### Computed formation energy, volume per atom and bulk modulus of selected crystals that contain boron

For 11 crystals that contain boron, formation energy, volume per atom and bulk modulus were computed at the PBEsol level using VASP and are summarized in the table.

```json
[
  {"crystal": "VWB4 (Pmma)", "formation energy (eV/atom)": -0.454, "volume per atom (Å³)": 8.226, "bulk modulus (GPa)": 320.2},
  {"crystal": "AlGa2B3N6 (Cm)", "formation energy (eV/atom)": -0.760, "volume per atom (Å³)": 8.429, "bulk modulus (GPa)": 248.0},
  {"crystal": "Al2GaBN4 (I-42m)", "formation energy (eV/atom)": -1.112, "volume per atom (Å³)": 9.354, "bulk modulus (GPa)": 230.8},
  {"crystal": "CuBSeS (I2_12_12_1)", "formation energy (eV/atom)": -0.269, "volume per atom (Å³)": 15.110, "bulk modulus (GPa)": 113.0},
  {"crystal": "InB2P3 (I-4m2)", "formation energy (eV/atom)": -0.048, "volume per atom (Å³)": 15.308, "bulk modulus (GPa)": 119.8},
  {"crystal": "YPd3B (Pm-3m)", "formation energy (eV/atom)": -0.634, "volume per atom (Å³)": 15.447, "bulk modulus (GPa)": 161.2},
  {"crystal": "Al2GaBP3N (Amm2)", "formation energy (eV/atom)": -0.468, "volume per atom (Å³)": 15.529, "bulk modulus (GPa)": 116.2},
  {"crystal": "GaB3Sb3P (R3m)", "formation energy (eV/atom)": 0.302, "volume per atom (Å³)": 18.384, "bulk modulus (GPa)": 96.5},
  {"crystal": "Sc3SnB (Pm-3m)", "formation energy (eV/atom)": -0.638, "volume per atom (Å³)": 19.525, "bulk modulus (GPa)": 88.8},
  {"crystal": "InBSb2 (P-4m2)", "formation energy (eV/atom)": 0.398, "volume per atom (Å³)": 25.405, "bulk modulus (GPa)": 62.5},
  {"crystal": "Al5BSb6 (P3m1)", "formation energy (eV/atom)": 0.082, "volume per atom (Å³)": 27.439, "bulk modulus (GPa)": 57.1}
]
```

A larger volume per atom is mostly accompanied by a lower bulk modulus. Compared with CuBSeS, YPd3B has a larger volume per atom (15.447 Å³ against 15.110 Å³), while its bulk modulus is higher (161.2 GPa against 113.0 GPa). Crystals that contain antimony (3 in total) show a mean bulk modulus of 72.0 GPa, compared with 174.8 GPa for the others. The highest bulk modulus is found for VWB4, the lowest bulk modulus for Al5BSb6.